### Computed band gap and ionisation energy for films with (11-20) faces

Calculations with PBE in VASP provided the band gap and ionisation energy of the 9 films with (11-20) faces listed here.

```
crystal,crystal structure,film,band gap (eV),ionisation energy (eV)
MgSiO3(11-20),R-3,4.8 Å,3.613,6.6
AlN(11-20),wurtzite,11.0 Å,2.930,5.8
InAgS2(11-20),R-3m,7.6 Å,2.558,6.4
AlGaB2N4(11-20),P3m1,7.2 Å,2.078,5.1
Zn3Se2S(11-20),P3m1,6.0 Å,2.066,5.8
ZnHgTeS(11-20),R3m,4.3 Å,1.650,5.6
SiGe(11-20),P-3m1,"9.9 Å, H-capped",1.118,4.6
GaIn2SbP2(11-20),P3m1,8.5 Å,0.908,4.9
AlBAs2(11-20),–,"9 Å, As at the surface",0.430,4.9
```

The ionisation energy and the band gap tend to rise together: a higher ionisation energy usually comes with a larger band gap. The tendency fails for AlBAs2(11-20) and SiGe(11-20). Although AlBAs2(11-20) has the higher ionisation energy, 4.9 eV against 4.6 eV, its band gap of 0.430 eV is smaller than the 1.118 eV of SiGe(11-20). The 3 crystals that contain sulfur have a mean ionisation energy of 5.9 eV. For the others, the mean is 5.3 eV.